This table holds calculated values of the band gap and effective hole mass for 16 crystals of space group I-4, obtained with PBE in GPAW. The calculations start from crystal structures relaxed with PBEsol. The column for mean atomic mass comes from the formula alone and not from the calculations.

```
crystal,band gap (eV),hole mass (mₑ),mean atomic mass (u)
AlGaHgTe4,1.21,0.2,115.38
Ga2HgSe4,1.06,0.2,93.70
ZnGa2Se4,1.58,0.3,74.39
Ga4InAs4P,0.60,0.1,72.44
ScGaCu2Se4,1.03,0.8,69.71
Ga4SbAsP2,0.81,0.2,67.19
BaSrW2O8,4.45,2.6,60.05
ZrHf2TiO8,3.48,1.6,52.01
Al4GaAs4P,1.46,0.2,50.83
Al5As4P,1.46,0.3,46.56
Ga4InN5,1.28,0.3,46.37
Zr2HfTiO8,3.42,1.6,44.73
SiGeS4,2.33,1.1,38.16
HfSi4C5,1.80,1.3,35.09
Zn4SiGeO8,2.41,2.8,35.02
Si4SnC5,1.63,0.5,29.11
```

In most cases, a crystal with a larger effective hole mass also has a larger band gap. Compared with Al4GaAs4P, ScGaCu2Se4 has a larger effective hole mass, 0.8 mₑ against 0.2 mₑ, but a band gap that is smaller, 1.03 eV against 1.46 eV. The mean effective hole mass is 2.1 mₑ among the 4 crystals that contain oxygen and 0.5 mₑ among the others.